Calculated minimum direct gap and ionisation energy of films with (001) faces that contain sulfur

We calculate the minimum direct gap and ionisation energy of 8 films with (001) faces that contain sulfur with HSE06@PBE, using GPAW 26.7.0, and collect the results in the table below. We take the structures from an earlier relaxation with PBEsol.

```
crystal,crystal structure,film,minimum direct gap (eV),ionisation energy (eV)
Na4SnS4(001),P-42_1c,13.9 Å,3.11,6.663
Ir2SbAsS2(001),P2_1,11.8 Å,1.03,5.393
ZrS2(001),P2_1/c,6.2 Å,2.21,6.987
InS(001),Pnnm,7.9 Å,2.04,5.924
Na3AsS4(001),I-43m,17.5 Å,2.69,6.663
PbS(001),rock salt,17.7 Å,1.32,4.580
MgSnS2(001),–,"10 Å, Sn at the surface",1.31,4.740
CdS2(001),Pa-3,12.6 Å,2.50,5.559
```

In most cases, a larger minimum direct gap goes together with a higher ionisation energy. Compare PbS(001) with Ir2SbAsS2(001): PbS(001) has the larger minimum direct gap, 1.32 eV against 1.03 eV, while its ionisation energy of 4.580 eV is lower than the 5.393 eV of Ir2SbAsS2(001). Of all crystals in the table, Na4SnS4(001) has the largest minimum direct gap (3.11 eV) and Ir2SbAsS2(001) the smallest (1.03 eV).